This data set lists the lattice parameter a, c-axis Drude plasma energy, density of states near the Fermi level and product of resistivity and mean free path of 8 crystals of space group P4/mmm, all calculated with r2SCAN in the unnamed code.

| crystal | a (Å) | c-axis Drude plasma energy (eV) | DOS within 0.2 eV of the Fermi level (states/eV per atom) | resistivity × mean free path (×10⁻¹⁶ Ω m²) |
|---|---|---|---|---|
| TaRh | 2.857 | 7.593 | 0.7 | 6.330 |
| TaIr | 2.871 | 7.567 | 0.7 | 6.481 |
| TaAu | 2.885 | 5.283 | 0.6 | 7.887 |
| Al3RhRu2 | 2.976 | 5.836 | 0.6 | 8.147 |
| TaPt | 2.803 | 6.232 | 0.5 | 8.824 |
| Al3Ni2Rh | 2.904 | 5.794 | 0.4 | 10.090 |
| Al3Cu2Rh | 2.991 | 5.667 | 0.3 | 11.479 |
| Al3RhIr2 | 2.988 | 4.234 | 0.2 | 21.802 |

Of all entries, TaRh has the highest c-axis Drude plasma energy, at 7.593 eV, while Al3RhIr2 has the lowest c-axis Drude plasma energy, at 4.234 eV. A higher density of states near the Fermi level mostly goes together with a higher c-axis Drude plasma energy in this set, with some exceptions.

Set against Al3Ni2Rh, TaAu breaks the pattern: with 0.6 states/eV per atom its density of states near the Fermi level is higher than the 0.4 states/eV per atom of Al3Ni2Rh, but with 5.283 eV its c-axis Drude plasma energy is lower than the 5.794 eV of Al3Ni2Rh. Splitting the table into the 4 crystals that contain tantalum and all others gives mean c-axis Drude plasma energies of 6.669 eV and 5.383 eV, respectively.